Here are 19 crystals of four elements. Their formation energy, elastic constant C12, elastic constant C13 and elastic constant C11 were calculated with MACE-MPA-0 in MACE.

```
crystal,structure,formation energy (eV/atom),C12 (GPa),C13 (GPa),C11 (GPa)
Pd2IrRuGe2,P4/nmm,-0.21,109.0,115.93,165
CoNiPt2Si2,R3m,-0.49,159.9,154.07,290
RbMnCuN2,P-4m2,0.02,20.5,16.28,114
Sr3TiNb2O9,P-3m1,-3.05,109.6,123.59,276
MgZn2Cd2S5,R3m,-0.84,40.5,36.49,89
CrAlWC,P6_3mc,-0.17,144.8,139.78,334
Ga2Fe3Co3Rh2,P4mm,-0.25,150.0,157.51,271
Al3CuP2Se2,P-4m2,-0.61,32.7,61.15,131
K2Na2Br2O,I4/mmm,-1.50,5.2,12.34,31
LaYCu2Sb4,P4mm,-0.68,47.5,49.85,115
TaSi2BiO8,I-4m2,-2.53,85.1,136.37,316
Sn8Sb4Br3Cl,R-3m,-0.29,25.9,25.10,47
Ga3CuAs2Se2,P-4m2,-0.41,26.2,47.97,108
BeCdPb2As4,I-42m,0.02,51.1,45.95,73
Si5SnPbC5,P3m1,0.17,85.2,22.50,258
NbFeCo3Cu3,P-4m2,0.07,159.2,144.94,224
Mn6Zn2BN,P4/mmm,-0.15,70.8,80.80,257
TiNbAl3Co3,R-3m,-0.24,90.5,78.14,249
Al2GaInS6,P-6m2,-0.57,106.9,36.82,116
```

Here the formation energy and the elastic constant C12 look unrelated. At 0.17 eV/atom, the formation energy of Si5SnPbC5 is the highest here. The formation energy of Sr3TiNb2O9, -3.05 eV/atom, is the lowest. Calculations like these don't show whether all of these crystals can be made, and some exist only on paper.